## Calculated gap between filled and empty levels, maximum shift of a host atom and outward shift of the neighbours of point defects in crystals that contain sulfur

Set: 8 point defects in crystals that contain sulfur. Quantities: gap between filled and empty levels, maximum shift of a host atom and outward shift of the neighbours. Source: PBE calculations in GPAW 26.7.0.

```
crystal	crystal structure	defect	gap between filled and empty levels (eV)	max. shift of a host atom (Å)	mean outward shift of neighbours (Å)
CdZnS2	P3m1	S vacancy (next to 3 Cd and 1 Zn), cell of 35 atoms	1.746	0.568	-0.3
GaS	–	S vacancy, sheet, cell of 35 atoms	1.029	0.266	-0.2
AlGaS3	C2/m	S vacancy (next to 1 Al and 2 Ga), cell of 29 atoms	1.222	0.522	-0.2
AlGa3S6	Cm	S vacancy (site 3 of 6), cell of 29 atoms	0.904	0.834	0.0
InCuGeS4	I-4	Cu-on-Ge antisite, cell of 35 atoms	0.000	0.097	0.0
PbS	rock salt	Pb-on-S antisite, cell of 32 atoms	0.000	0.126	0.1
NbTl3Se2S2	Fmm2	S vacancy, cell of 31 atoms	0.280	0.399	0.1
Zn2HgS3	P6_3mc	Hg-on-S antisite (next to 4 Zn), cell of 36 atoms	0.000	0.346	0.3
```

Mean gap between filled and empty levels: 1.052 eV for the 3 crystals that contain gallium, 0.405 eV for the others. In most cases, where the gap between filled and empty levels is larger, the outward shift of the neighbours is smaller. The S vacancy in NbTl3Se2S2 goes against this. Its gap between filled and empty levels is larger than that of the Cu-on-Ge antisite in InCuGeS4 (0.280 eV against 0.000 eV). Yet its outward shift of the neighbours is larger (0.1 Å against 0.0 Å).